**Crystals that contain zinc: net spin moments per atom**

For 10 crystals that contain zinc we calculated net spin moments per atom with HSEsol, using VASP 6.6.1, and collected the results in the table. The crystal structures had been relaxed with PBE before these calculations. Unlike the other columns, the mean atomic mass comes from the formula and was not calculated. Whether all of these crystals can be made is not something these calculations tell us, and some are known only on paper.

| crystal | structure | net moment per atom (μB) | mean atomic mass (u) |
|---|---|---|---|
| MnZnCd2Te4 | Cm | 0.62 | 106.94 |
| Mn2ZnTe3 | P-3m1 | 0.00 | 93.01 |
| ZnCr2Se4 | spinel | 0.86 | 69.32 |
| MnZnCd2S4 | Cm | 0.62 | 59.17 |
| MnZnSb2O7 | C2 | 0.45 | 43.26 |
| ZnCr2S4 | spinel | 0.86 | 42.52 |
| ZnCo3F8 | P2/m | 0.75 | 32.85 |
| MnZnCo2F8 | Pm | 0.92 | 32.51 |
| Mn2ZnCoF8 | P2/m | 1.08 | 32.18 |
| Mn3ZnF8 | P2/m | 1.25 | 31.85 |

Of all entries, Mn3ZnF8 has the largest net spin moment per atom (1.25 μB) and Mn2ZnTe3 the smallest net spin moment per atom (0.00 μB). The mean atomic mass and the net spin moment per atom tend to move in opposite directions: a higher mean atomic mass usually comes with a smaller net spin moment per atom. An exception appears with ZnCr2Se4 (mean atomic mass 69.32 u, net spin moment per atom 0.86 μB) and MnZnSb2O7 (mean atomic mass 43.26 u, net spin moment per atom 0.45 μB): the crystal with the higher mean atomic mass, ZnCr2Se4, has the larger net spin moment per atom. Of the crystals in the table, 4 contain fluorine. Their mean net spin moment per atom is 1.00 μB, and that of the others is 0.57 μB.